**Calculated formation energy, shear modulus and Debye temperature for a set of crystals of four elements**

The formation energy, shear modulus and Debye temperature of 9 crystals of four elements were determined by SevenNet-0+D3(BJ) calculations in SevenNet and are presented below.

| crystal | formation energy (eV/atom) | shear modulus (GPa) | elastic Debye temperature (K) |
|---|---|---|---|
| MgZnIn4O8 (F-43m) | -1.79 | 48.42 | 398 |
| ZnBe2Cd3Se6 (P1) | -0.62 | 19.62 | 225 |
| ZnCd2HgTe4 (Cm) | -0.30 | 8.74 | 124 |
| AlGa3In2N6 (P31m) | -0.54 | 76.89 | 510 |
| Cd4SiSnO8 (F-43m) | -1.55 | 37.10 | 339 |
| MgCdHg2Te4 (Pc) | -0.34 | 7.74 | 115 |
| ZnBe2Cd3O6 (P1) | -1.59 | 35.34 | 357 |
| CsSnI2Br (Imma) | -1.32 | 8.01 | 127 |
| Si6GeSnO16 (C2/m) | -2.45 | 161.02 | 920 |

In general, the shear modulus is higher where the Debye temperature is higher, although the relation is not strict. This tendency is not without exceptions. Although ZnBe2Cd3O6 has the higher Debye temperature (357 K against 339 K for Cd4SiSnO8), its shear modulus of 35.34 GPa is lower than that of Cd4SiSnO8, 37.10 GPa. Averaged over the 4 crystals that contain oxygen, the Debye temperature is 504 K. The other crystals average 220 K.